**Table of work function and density of states near the Fermi level for films that contain zirconium**

The work function and density of states near the Fermi level given here for 8 films that contain zirconium come from LDA calculations in SIESTA. Before these calculations, each structure was relaxed with PBEsol.

| crystal | crystal structure | film | work function (eV) | DOS within 0.2 eV of the Fermi level (states/eV per atom) |
|---|---|---|---|---|
| Zr4ZnPt(100) | C2/m | 10.9 Å | 3.260 | 1.17 |
| Zr2N(100) | rutile | 13.4 Å | 2.762 | 0.81 |
| ZrTaN2(010) | C2/m | 4.6 Å | 3.556 | 0.71 |
| ZrSi(001) | Pnma | 10.6 Å | 3.779 | 0.69 |
| ZrTiSi2(010) | Pmc2_1 | 15.4 Å | 3.655 | 0.63 |
| ZrPtGe2(100) | Pmn2_1 | 4.1 Å | 4.563 | 0.52 |
| ZrTi2CN2(11-20) | P3m1 | 6.2 Å | 3.277 | 0.46 |
| ZrTa2Ga9(100) | C2/m | 20.7 Å | 4.317 | 0.34 |

Of these crystals, Zr4ZnPt(100) has the highest density of states near the Fermi level, at 1.17 states/eV per atom, and ZrTa2Ga9(100) the lowest density of states near the Fermi level, at 0.34 states/eV per atom. Where the work function is larger, the density of states near the Fermi level is mostly lower. The tendency fails for ZrSi(001) compared with ZrTi2CN2(11-20): work function 3.779 eV against 3.277 eV, yet density of states near the Fermi level 0.69 states/eV per atom against 0.46 states/eV per atom, so its density of states near the Fermi level is higher despite its larger work function. For Zr4ZnPt(100) the work function is 3.260 eV and the density of states near the Fermi level is 1.17 states/eV per atom. For ZrTi2CN2(11-20) they are 3.277 eV and 0.46 states/eV per atom, so only the density of states near the Fermi level differs clearly.